We computed Drude plasma energy, product of resistivity and mean free path and basal-plane phonon-limited resistivity at 300 K with r2SCAN in the unnamed code for 12 crystals that contain magnesium, and the table gives the results.

```
crystal    structure  Drude plasma energy (eV)  resistivity × mean free path (×10⁻¹⁶ Ω m²)  basal-plane phonon-limited resistivity at 300 K (μΩ cm)
LiMg          P4/mmm                     7.268                                       9.822                                                     6.26
MgB2          P6/mmm                     7.088                                       9.305                                                     6.65
MgTaPt2       P4/mmm                     5.819                                      11.998                                                    11.21
MgNbPt2       P4/mmm                     5.542                                      12.857                                                    11.24
Mg2InN          R-3m                     5.103                                      19.441                                                    21.35
SrMg2AlIn       I4mm                     4.847                                      15.029                                                    18.21
SrMg2InGe       I4mm                     4.116                                      24.960                                                    12.89
BaMgGa3        I-4m2                     4.083                                      19.719                                                    28.68
Y3Mg2Zn        P-3m1                     3.579                                      13.953                                                    51.07
BaMgGa        P4/nmm                     3.252                                      20.746                                                    35.42
Y3Mg2Sn        P-3m1                     2.467                                      30.633                                                    58.28
MgZr3         I4/mmm                     2.340                                      29.752                                                    67.72
```

For most of these crystals, a higher basal-plane phonon-limited resistivity at 300 K goes along with a lower Drude plasma energy. The tendency does not hold for Mg2InN compared with SrMg2InGe. Although the basal-plane phonon-limited resistivity at 300 K of Mg2InN is higher, at 21.35 μΩ cm against 12.89 μΩ cm, its Drude plasma energy of 5.103 eV is higher than the 4.116 eV of SrMg2InGe. The basal-plane phonon-limited resistivity at 300 K runs from 6.26 μΩ cm for LiMg up to 67.72 μΩ cm for MgZr3.